This table covers 10 crystals of three elements. The columns give mean nearest-neighbour distance and Young's modulus, calculated with LDA in VASP 6.6.1.

| crystal | structure | mean nearest-neighbour distance (Å) | Young's modulus (GPa) |
|---|---|---|---|
| Cs2TeCl6 | Fm-3m | 2.7632 | 24.9 |
| Li2MgPb | Heusler | 2.8895 | 54.0 |
| LiZnP | half-Heusler | 2.4295 | 141.0 |
| GaBP2 | R3m | 2.0565 | 203.4 |
| BePbN2 | I-42d | 1.8794 | 208.4 |
| TiSiO4 | Cmmm | 1.8131 | 391.9 |
| NaLi2As | Heusler | 2.7159 | 73.5 |
| Al6NiRu | P-6m2 | 2.4537 | 121.8 |
| Na5Li3Te4 | P-43m | 2.9554 | 31.0 |
| NbAlRu2 | P4/mmm | 2.6262 | 310.6 |

The Young's modulus is highest for TiSiO4 (391.9 GPa) and lowest for Cs2TeCl6 (24.9 GPa). A larger mean nearest-neighbour distance mostly goes with a lower Young's modulus. NbAlRu2 and LiZnP break the trend. The mean nearest-neighbour distance is larger for NbAlRu2 (2.6262 Å) than for LiZnP (2.4295 Å). The Young's modulus is higher for NbAlRu2 (310.6 GPa) than for LiZnP (141.0 GPa).